Lattice parameter a and elastic constant C11 for a set of crystals with the cubic Laves structure

Calculated lattice parameter a and elastic constant C11 are given for 12 crystals with the cubic Laves structure. The calculations used PET-OMAD-S and were run in UPET.

| crystal | a (Å) | C11 (GPa) |
|---|---|---|
| NbW2 | 7.432 | 345 |
| V2Mo | 6.915 | 311 |
| ScPt2 | 7.421 | 271 |
| MgW2 | 7.515 | 266 |
| TaV2 | 7.048 | 251 |
| CaIr2 | 7.484 | 243 |
| LuAl2 | 7.672 | 169 |
| ZrV2 | 7.253 | 119 |
| LaAg2 | 8.107 | 90 |
| MgAl2 | 7.637 | 79 |
| CsSb2 | 9.236 | 65 |
| LaMg2 | 8.687 | 54 |

There is a tendency for the lattice parameter a to be smaller in crystals whose elastic constant C11 is higher, with some exceptions. MgW2 and ZrV2 do not follow this tendency. MgW2 has the higher elastic constant C11 (266 GPa against 119 GPa), but its lattice parameter a (7.515 Å) is larger than that of ZrV2 (7.253 Å).